# Table of calculated density of states near the Fermi level and distance to the site's neighbours: point defects in crystals that contain niobium

Below are 7 point defects in crystals that contain niobium, each with its density of states near the Fermi level and distance to the site's neighbours as calculated with PBEsol in the unnamed code.

```
crystal    crystal structure                                             defect  DOS within 0.4 eV of the Fermi level (states/eV per atom)  mean distance to neighbours (Å)
TiTaNb2N4               P3m1                         Zr-doped, cell of 32 atoms                                                      0.316                           2.2281
Hf4Nb2CN5               P3m1                                           16.7% Sn                                                      0.292                           2.2515
NbAsP                   C2/m                         Se-doped, cell of 36 atoms                                                      0.186                           2.3959
NbWS4                      –                  Ta-doped, sheet, cell of 36 atoms                                                      0.429                           2.4408
NbRu3                 P4/mmm  4.17% Cu, −1.6% biaxial strain in the (001) plane                                                      1.013                           2.7045
TiNbGe4                 F222                                             25% Ta                                                      0.372                           2.7940
Nb                       bcc                                           3.12% As                                                      1.207                           2.8164
```

Ranking the crystals by density of states near the Fermi level and by distance to the site's neighbours gives broadly similar orders, with a higher density of states near the Fermi level usually meaning a larger distance to the site's neighbours. Zr-doped TiTaNb2N4 departs from this tendency: its density of states near the Fermi level is higher than that of Se-doped NbAsP (0.316 states/eV per atom against 0.186 states/eV per atom), yet its distance to the site's neighbours is smaller (2.2281 Å against 2.3959 Å). The largest distance to the site's neighbours belongs to Nb with 3.12% As (2.8164 Å), the smallest to Zr-doped TiTaNb2N4 (2.2281 Å).